Computed band gaps for a set of crystals of space group Cm that contain nitrogen

The following table holds the band gaps of 9 crystals of space group Cm that contain nitrogen. The values come from calculations in SIESTA with WC. The structures used here come from a prior relaxation with PBE. Unlike the other columns, the mean atomic mass comes directly from the formula. These results do not establish that all listed crystals can be made, and some of them are known only on paper.

| crystal | band gap (eV) | mean atomic mass (u) |
|---|---|---|
| GaIn3N4 | 0.000 | 59 |
| Ti2Nb3MoN6 | 0.000 | 46 |
| YSc3In2N6 | 0.902 | 45 |
| Sc2In3BN6 | 0.870 | 44 |
| Ti2Nb3CrN6 | 0.000 | 43 |
| Ti2Nb3VN6 | 0.000 | 42 |
| Ga3AlN4 | 2.255 | 37 |
| Sc2Ga3BN6 | 2.113 | 33 |
| Sc2Al3BN6 | 2.099 | 22 |

Along Sc2Al3BN6 2.099 eV, Sc2Ga3BN6 2.113 eV, Sc2In3BN6 0.870 eV, where only one element changes down its group, the band gap shows no steady trend. Across the table, the mean atomic mass mostly decreases as the band gap increases. Compared with Ti2Nb3VN6, YSc3In2N6 has a larger band gap (0.902 eV against 0.000 eV) but a mean atomic mass that is higher (45 u against 42 u). This pair runs against the tendency. The comparison of Ga3AlN4 with Sc2Al3BN6 gives a further exception. Although the band gap of Ga3AlN4 is larger (2.255 eV against 2.099 eV), its mean atomic mass is higher than that of Sc2Al3BN6 (37 u against 22 u). For the 3 crystals that contain niobium, the mean band gap is 0.000 eV. The remaining entries average 1.373 eV.